# Crystals that contain sulfur: density and band gap

The table lists the density and band gap of 16 crystals that contain sulfur, calculated with r2SCAN in VASP.

| crystal | density (g/cm³) | band gap (eV) |
|---|---|---|
| Mg2BeSeS2 (P3m1) | 2.7 | 3.2 |
| Al2TeS2 (I4_1md) | 3.2 | 3.1 |
| Na6ZnS4 (P6_3mc) | 2.4 | 2.8 |
| Ca4Se3S (Pm-3m) | 3.5 | 2.6 |
| ZnCd3S4 (P3m1) | 4.6 | 1.7 |
| AlCuSeS (Pmm2) | 4.2 | 1.6 |
| AlGaIn2S5O (Cm) | 4.3 | 1.0 |
| HfPbS3 (cubic perovskite) | 6.6 | 1.0 |
| MgSn2Se2S (P-3m1) | 5.1 | 0.2 |
| CuIr2S4 (spinel) | 8.0 | 0.0 |
| Ti5TlS8 (C2/m) | 4.4 | 0.0 |
| CdHg3Te2S2 (Cmm2) | 7.0 | 0.0 |
| Cs2PtSn2S4 (Fmmm) | 4.6 | 0.0 |
| HgPbTeS (Pmm2) | 7.7 | 0.0 |
| Ti2VWS8 (Cmm2) | 4.3 | 0.0 |
| Sn2TeS (R-3m) | 5.9 | 0.0 |

As the density rises, the band gap mostly drops, though not in every case. HfPbS3 runs against this trend: its density is higher than that of Ti2VWS8 (6.6 g/cm³ against 4.3 g/cm³), yet its band gap, at 1.0 eV, is larger than the 0.0 eV of Ti2VWS8. Of all entries, CuIr2S4 has the highest density, at 8.0 g/cm³, and Na6ZnS4 the lowest, at 2.4 g/cm³.

Some of these crystals exist only on paper, and calculations like these cannot tell which ones can be made.